This table reports calculated Debye temperature, density and shear modulus for 19 crystals that contain platinum. The calculations used EAM in LAMMPS.

```
crystal         structure  elastic Debye temperature (K)  density (g/cm³)  shear modulus (GPa)
Cu4Pt                R-3m                            266            12.18                   41
Al12Cu3Pt           Im-3m                            397             4.76                   42
Fe3Ni2Pt             Cmmm                            295            11.51                   45
NiCu2Pt               R3m                            279            12.97                   48
FeCoNiPt           P4/mmm                            288            12.90                   49
FeCoNiPt               Pm                            290            13.00                   50
Fe3Co3Ni3Pd2Pt         Pm                            320            10.62                   51
Ni2PdPt2             Imm2                            261            15.33                   52
Ta4NiPt              I422                            235            16.25                   52
Fe2Ni2Pd3Pt          Amm2                            299            11.80                   52
Fe4CoNi4Pt             Pm                            336            10.38                   53
FeNiPt2              P2/m                            263            16.57                   55
FeCoNi4Pt3             Cm                            288            14.46                   55
Co5NiPt2             Immm                            309            13.06                   58
CoCuPt2               R3m                            272            16.09                   59
PdPt3                R-3m                            248            19.26                   63
CoNi2Pt              C2/m                            326            13.27                   64
FeNi6Pt              Pmm2                            360            11.26                   65
Fe9CoPt2             C2/m                            409            11.44                   88
```

The data show a tendency for the density to be lower in crystals whose Debye temperature is higher. Comparing CoNi2Pt with Cu4Pt gives a counterexample. The Debye temperature of CoNi2Pt (326 K) exceeds that of Cu4Pt (266 K), while the density of CoNi2Pt (13.27 g/cm³) is higher than that of Cu4Pt (12.18 g/cm³). Co5NiPt2 and FeCoNiPt (P4/mmm) do not follow the tendency either. The Debye temperature of Co5NiPt2 (309 K) is higher than that of FeCoNiPt (P4/mmm) (288 K), and the density of Co5NiPt2 (13.06 g/cm³) is nevertheless higher than that of FeCoNiPt (P4/mmm) (12.90 g/cm³).